## Calculated formation energy and band gap of crystals of space group R3 that contain carbon

Below we give the formation energy and band gap for 6 crystals of space group R3 that contain carbon, as calculated with PBE in GPAW. We obtain the mean atomic mass from the chemical formula, not from the calculations.

```
crystal,formation energy (eV/atom),band gap (eV),mean atomic mass (u)
TiSi5C6,-0.165,1.7,22
HfSi5C6,-0.144,1.3,33
ZrSi5C6,-0.136,1.1,25
Si3C,0.227,0.3,24
Si12Ge3C,0.254,0.0,35
Si7C,0.275,0.0,26
```

A higher formation energy mostly goes with a smaller band gap in this set. The series TiSi5C6 1.7 eV, ZrSi5C6 1.1 eV, HfSi5C6 1.3 eV differs in one element only, taken down a group, yet its band gap goes up and down.